Calculated change in volume per atom and substitution energy of point defects in crystals that contain selenium

The change in volume per atom and substitution energy given here for 7 point defects in crystals that contain selenium are calculated values (MACE-MPA-0, MACE).

```
crystal      crystal structure                                                             defect  change in volume (%)  substitution energy (eV)
ZnSe               zinc blende                                         Al-doped, cell of 32 atoms                -0.478                      0.16
Cu2ZnSnSe4               I-42m                                          S-doped, cell of 32 atoms                -0.981                     -0.10
Sc2Ge2Te4Se                 Cm                                         Sn-doped, cell of 36 atoms                 1.755                      2.35
NiSe                 NiAs type                                         Co-doped, cell of 32 atoms                -0.237                      0.18
Zn4SeS3                  P-43m                                         Fe-doped, cell of 32 atoms                -0.285                      1.47
ZnGa2Se4                   I-4  Sb-doped, +3% biaxial strain in the (001) plane, cell of 35 atoms                 1.463                      1.84
SrYCuSe3                  Cmcm                                         Pb-doped, cell of 36 atoms                 2.933                      2.27
```

Of the crystals in the table, Sn-doped Sc2Ge2Te4Se has the highest substitution energy (2.35 eV) and S-doped Cu2ZnSnSe4 the lowest substitution energy (-0.10 eV). The change in volume per atom tends to increase with the substitution energy: crystals whose substitution energy is higher mostly have a larger change in volume per atom. Sn-doped Sc2Ge2Te4Se and Pb-doped SrYCuSe3 do not follow this trend. Sn-doped Sc2Ge2Te4Se has the higher substitution energy (2.35 eV against 2.27 eV), but its change in volume per atom is smaller (1.755 % against 2.933 %). Energies are reported for neutral defects, with atoms added or removed relative to the pure elements.